This table collects calculated values of shear modulus and density for 12 crystals that contain magnesium. The calculations used LDA as implemented in SIESTA. The volumes from LDA usually fall slightly below the measured values. This makes the calculated densities slightly too high.

```
crystal             structure  shear modulus (GPa)  density (g/cm³)
Mg2Cu            antifluorite                  9.8            3.225
Mg3CdTe2SeS              Pmm2                 13.9            4.026
MgAuP                   P-62m                 14.6            8.310
MgCdSe2                 I-42d                 15.5            4.660
MgCdS2                  I-42d                 18.7            3.644
Li2MgPb               Heusler                 23.3            5.511
MgCl2                    Pnnm                 23.5            2.572
MgCd2AsP                 P3m1                 25.7            5.766
Mg2Pb            antifluorite                 26.1            5.436
Mg4SiGe                P4/mmm                 48.5            2.612
RbMgF3       cubic perovskite                 55.3            4.388
MgNi2Sn               Heusler                 59.2            7.868
```

The shear modulus and the density show no clear relation in this table. The shear modulus ranges from 9.8 GPa for Mg2Cu to 59.2 GPa for MgNi2Sn.